### Density, elastic constant C11, volume per atom and maximum zone-centre phonon frequency without LO shift of crystals of three elements

For 17 crystals of three elements, the density, elastic constant C11, volume per atom and maximum zone-centre phonon frequency without LO shift were calculated with r2SCAN. The calculations were done in VASP. The table shows the results.

```
crystal	structure	density (g/cm³)	C11 (GPa)	volume per atom (Å³)	max. phonon at Γ, no LO shift (cm⁻¹)
AlAuTe2	I-42d	6.64	74.13	30.0	311
K3TeF	Pm-3m	3.02	48.23	29.0	221
Hg6TeS5	P31m	7.48	72.84	27.6	272
Sr3SnO	Pm-3m	4.83	98.05	27.4	253
CaMg2As2	P-3m1	3.40	114.27	23.3	284
TiGeO4	F-43m	2.23	129.66	22.9	1042
AlGa4As5	I-4	4.96	127.11	22.8	352
CaCd2P2	P-3m1	4.83	122.70	22.5	257
CdSiP2	I-42d	3.96	127.98	21.2	479
Cu3PSe4	P-43m	5.44	91.91	20.5	316
Bi2SeO2	I4/mmm	9.41	167.26	18.7	435
NbFeSb	half-Heusler	8.65	342.22	17.3	266
CdGeN2	R-3m	5.39	99.50	16.4	920
NbAlRu2	Heusler	9.17	438.12	14.6	308
SrSnO3	cubic perovskite	6.29	324.40	13.4	703
AlGaNi2	Heusler	7.54	210.91	11.8	315
Sc4AlN5	I4/m	4.22	422.14	10.9	610
```

The highest elastic constant C11 in the table belongs to NbAlRu2 (438.12 GPa). The lowest elastic constant C11 belongs to K3TeF (48.23 GPa). In most cases, a higher elastic constant C11 goes with a smaller volume per atom. Comparing TiGeO4 and CdGeN2 shows an exception. The elastic constant C11 is higher for TiGeO4 (129.66 GPa) than for CdGeN2 (99.50 GPa). The volume per atom, however, is larger for TiGeO4 (22.9 Å³) than for CdGeN2 (16.4 Å³). The tendency also fails for CaMg2As2 and Cu3PSe4. CaMg2As2 has an elastic constant C11 of 114.27 GPa, while Cu3PSe4 has 91.91 GPa. So CaMg2As2 has the higher elastic constant C11. Its volume per atom is larger, though, with 23.3 Å³ against 20.5 Å³ for Cu3PSe4. The mean elastic constant C11 differs between two groups. It is 65.07 GPa for the 3 crystals that contain tellurium. It is 201.16 GPa for the others.